Computed transverse speed of sound, elastic constant C12 and elastic constant C11 across crystals of space group P4/mmm that contain bromine

Below you'll find transverse speed of sound, elastic constant C12 and elastic constant C11 of 11 crystals of space group P4/mmm that contain bromine, as calculated with PBE in VASP 6.6.1. Unlike the other columns, the mean atomic mass follows from the formula alone.

| crystal | transverse speed of sound (km/s) | mean atomic mass (u) | C12 (GPa) | C11 (GPa) |
|---|---|---|---|---|
| Li6BrClO2 | 3.8 | 18.90 | 33 | 89 |
| Sc2PBr3 | 2.9 | 60.10 | 25 | 120 |
| CsHgIBr2 | 1.2 | 124.04 | 16 | 33 |
| CsCdIBr2 | 1.5 | 106.41 | 15 | 39 |
| RbKIBr | 1.4 | 82.84 | 11 | 19 |
| CsCaIBr2 | 1.6 | 91.94 | 10 | 40 |
| Cs2BrCl | 1.3 | 95.29 | 5 | 30 |
| CsRbBr2 | 1.3 | 94.55 | 5 | 30 |
| Cs2IBr | 1.2 | 118.16 | 4 | 24 |
| K2BrCl | 1.7 | 48.39 | 4 | 43 |
| Na2BrCl | 2.2 | 40.33 | 1 | 70 |

By and large, the mean atomic mass is lower for crystals whose transverse speed of sound is higher. Against the tendency, CsCdIBr2 and CsRbBr2 stand the other way round in mean atomic mass: CsCdIBr2 has the higher transverse speed of sound (1.5 km/s vs. 1.3 km/s), but a mean atomic mass of 106.41 u, which is higher than 94.55 u. Averaged over the 6 crystals that contain caesium, the transverse speed of sound is 1.4 km/s, compared with 2.4 km/s for the rest.